This brief covers 7 crystals of space group Cc that contain phosphorus. The lattice parameter a and density in the table come from my PBEsol calculations in Quantum ESPRESSO 7.5. Mean atomic masses come from the chemical formulas and are not part of the computed results.

```
crystal     mean atomic mass (u)   a (Å)  density (g/cm³)
PNO                        20.33  6.5923             2.65
AlIn2P3                    58.26  7.0141             4.11
ZnSiAsP                    49.84  7.7341             4.15
SrLa2P2Cl2                 71.18  9.1061             4.62
In3AsP2                    80.22  7.2776             5.08
Nb2AsP                     72.93  9.5725             7.41
TaNbP2                     83.95  9.3655             8.99
```

I find the highest density for TaNbP2 (8.99 g/cm³) and the lowest for PNO (2.65 g/cm³). I see a tendency for a higher mean atomic mass to go with a higher density. It is not without exceptions. I note an exception in AlIn2P3 and ZnSiAsP. The mean atomic mass is 58.26 u for AlIn2P3 and 49.84 u for ZnSiAsP, and the density is 4.11 g/cm³ and 4.15 g/cm³, so the density of AlIn2P3 is lower. To get density in g/cm³, I take the mean atomic mass in u, divide it by the volume per atom in Å³, and multiply by 1.6605.